Density of states near the Fermi level and substitution energy of tin-doped crystals

For this table we took 14 tin-doped crystals and ran PBE calculations in GPAW 26.7.0 to get their density of states near the Fermi level and substitution energy.

| crystal | crystal structure | defect | DOS within 0.4 eV of the Fermi level (states/eV per atom) | substitution energy (eV) |
|---|---|---|---|---|
| Ba2TiNbO6 | P4/mmm | Sn-doped, cell of 40 atoms | 0.23 | 4.9 |
| CrH2 | fluorite | Sn-doped, cell of 24 atoms | 0.41 | 2.7 |
| WSi2 | I4/mmm | Sn-doped, cell of 27 atoms | 0.15 | 2.2 |
| CoNi3Si8 | Pm-3m | Sn-doped, cell of 24 atoms | 0.23 | 1.4 |
| Si3Ge3C2 | P3m1 | Sn-doped, cell of 32 atoms | 0.18 | 1.2 |
| Cr2Al | I4/mmm | Sn-doped, cell of 27 atoms | 0.80 | 1.1 |
| VCo2Si6 | P-3m1 | Sn-doped, cell of 36 atoms | 0.49 | 1.0 |
| ScAlAs2 | R-3m | Sn-doped, cell of 28 atoms | 0.29 | 1.0 |
| AlCu | R-3m | Sn-doped, cell of 32 atoms | 0.33 | 1.0 |
| In2Te2S | Cm | Sn-doped, cell of 30 atoms | 0.19 | 0.9 |
| SiGe6C | P3m1 | Sn-doped, cell of 32 atoms | 0.12 | 0.7 |
| KCu4As2 | R-3m | Sn-doped, cell of 28 atoms | 0.27 | 0.6 |
| Al3Ga2 | C2/m | Sn-doped, cell of 40 atoms | 0.38 | 0.5 |
| GaInPt | half-Heusler | Sn-doped, cell of 24 atoms | 0.45 | 0.1 |

We looked for a link between density of states near the Fermi level and substitution energy and, for these crystals, did not find a clear one. Sn-doped Ba2TiNbO6 stood out with the highest substitution energy of the set, 4.9 eV, and Sn-doped GaInPt with the lowest substitution energy, 0.1 eV.